Here are 8 gallium-doped crystals that contain oxygen, and for each one we've got the change in volume per atom, maximum gap near the Fermi level and substitution energy, computed with PBEsol using VASP.

```
crystal	crystal structure	defect	change in volume (%)	max. gap near the Fermi level (eV)	substitution energy (eV)
BeO	P4_2/mnm	Ga-doped, cell of 32 atoms	5.7	4.588	6.1
ScZnInO4	R3m	Ga-doped, cell of 28 atoms	0.8	1.757	-0.2
Si2N2O	Cmc2_1	Ga-doped, cell of 30 atoms	2.5	4.691	4.2
Na2MgC2O6	R-3	Ga-doped, cell of 44 atoms	3.9	4.366	3.2
LiCd5O3F5	R3m	Ga-doped, cell of 28 atoms	-3.7	0.355	-1.6
NaSn2BiO6	R3	Ga-doped, cell of 30 atoms	-1.9	1.770	1.1
Mg3Zn5O8	P3m1	Ga-doped, cell of 48 atoms	0.5	0.871	-0.1
Mg2Zn3O5	Cm	Ga-doped, cell of 30 atoms	0.9	1.455	-0.2
```

Ga-doped Si2N2O has the largest maximum gap near the Fermi level here, 4.691 eV. At the other end is Ga-doped LiCd5O3F5, with 0.355 eV. In most cases, a crystal with a higher substitution energy also has a larger maximum gap near the Fermi level. It doesn't hold for Ga-doped Mg3Zn5O8 compared with Ga-doped ScZnInO4. Its substitution energy is higher (-0.1 eV against -0.2 eV), yet its maximum gap near the Fermi level, at 0.871 eV, is smaller than that of Ga-doped ScZnInO4, at 1.757 eV. Take the 3 crystals that contain zinc: mean maximum gap near the Fermi level 1.361 eV. The others: mean maximum gap near the Fermi level 3.154 eV.

These are neutral defects, and any atom added or removed is exchanged with its pure element.